## Band gap and volume per atom computed for crystals that contain hafnium

This table lists the band gap and volume per atom of 18 crystals that contain hafnium, calculated with r2SCAN in the unnamed plane-wave code. Mean atomic masses are included for reference. They follow from the formula of each crystal.

```
crystal    structure  band gap (eV)  mean atomic mass (u)  volume per atom (Å³)
HfC         wurtzite            0.0                  95.3                 14.79
Hf2S        P6_3/mmc            0.0                 129.7                 19.38
HfTl2F6        Fm-3m            5.3                  77.9                 18.54
HfO3          P2_1/m            4.1                  56.6                 11.63
HfSi     zinc blende            0.3                 103.3                 27.64
HfN        rock salt            0.0                  96.2                 11.59
HfH2          I4/mmm            0.0                  60.2                  8.62
HfSnO4         P-4m2            2.6                  60.2                 11.30
HfC          WC type            0.0                  95.3                 13.08
HfO2        I4_1/amd            5.0                  70.2                 14.01
HfB      zinc blende            0.0                  94.7                 17.88
HfO2            Pa-3            4.5                  70.2                 11.36
HfC        NiAs type            0.0                  95.3                 12.44
HfC      zinc blende            0.6                  95.3                 15.86
HfSiO4         P-4m2            3.2                  45.1                 10.26
Hf3TiO8        P-43m            3.9                  59.3                 10.73
Hf3Ge2        P4/mbm            0.0                 136.1                 18.75
HfH3        P6_3/mmc            0.0                  45.4                  7.76
```

Values of the volume per atom lie between 7.76 Å³, for HfH3, and 27.64 Å³, for HfSi. In general, a higher mean atomic mass is accompanied by a larger volume per atom, with some exceptions. One case that departs from this is HfN, whose mean atomic mass of 96.2 u exceeds the 77.9 u of HfTl2F6, while its volume per atom of 11.59 Å³ is smaller than the 18.54 Å³ of HfTl2F6.